# Crystals that contain ruthenium and their calculated mean nearest-neighbour distance and formation energy

In a series of VASP calculations with PBEsol, the mean nearest-neighbour distance and formation energy were determined for 7 crystals that contain ruthenium, and the table summarizes the outcome.

```
crystal             mean nearest-neighbour distance (Å)  formation energy (eV/atom)
TiRuO3 (R3c)                                       1.97                     -2.1172
NbVRu2O8 (Pm)                                      1.92                     -1.8841
TaRuN2 (P-6m2)                                     2.17                     -0.2277
Tl2Ru (Fddd)                                       2.76                      0.5332
Pt3Ru (Cu3Au type)                                 2.74                      0.0619
CoPt2RuSi8 (P4mm)                                  2.39                     -0.4982
Al2CoRu (I4_1/amd)                                 2.49                     -0.6317
```

The formation energy spans a range from -2.1172 eV/atom for TiRuO3 up to 0.5332 eV/atom for Tl2Ru. As a rule, though not without exceptions, the crystals with a larger mean nearest-neighbour distance are also those with a higher formation energy. Not all crystals follow the trend, as Al2CoRu and TaRuN2 show. The mean nearest-neighbour distance is larger for Al2CoRu (2.49 Å versus 2.17 Å), but the formation energy of Al2CoRu, -0.6317 eV/atom, is lower than that of TaRuN2, -0.2277 eV/atom.